This table gives the formation energy, Poisson's ratio and lattice parameter a of 9 crystals of space group Pm-3m that contain carbon. The values are results of calculations with PBE in Quantum ESPRESSO 7.5. The column for mean atomic mass is taken from the formula alone, not from the calculations.

| crystal | formation energy (eV/atom) | Poisson's ratio | mean atomic mass (u) | a (Å) |
|---|---|---|---|---|
| ScRu3C | -0.292 | 0.253 | 72.04 | 4.074 |
| ZrRu3C | -0.352 | 0.245 | 81.29 | 4.088 |
| La3InC | -0.346 | 0.232 | 108.71 | 5.247 |
| Zr4CN3 | -1.587 | 0.232 | 52.37 | 4.622 |
| V4CN3 | -0.878 | 0.268 | 32.23 | 4.124 |
| Ti4CN3 | -1.557 | 0.201 | 30.69 | 4.266 |
| Hf3NbC4 | -0.907 | 0.193 | 84.55 | 4.606 |
| ZnNi3C | -0.073 | 0.364 | 50.69 | 3.769 |
| Hf4CN3 | -1.590 | 0.231 | 96.00 | 4.570 |

- On the whole, the formation energy is higher where the Poisson's ratio is higher. This is a tendency, not a law.
- Zr4CN3 is an exception. Its Poisson's ratio is higher than that of Hf3NbC4 (0.232 against 0.193). Yet its formation energy, -1.587 eV/atom, is lower than that of Hf3NbC4, -0.907 eV/atom.
- A single element changes in the series Ti4CN3 0.201, Zr4CN3 0.232, Hf4CN3 0.231, each time to the one below it. The Poisson's ratio rises at some steps and falls at others.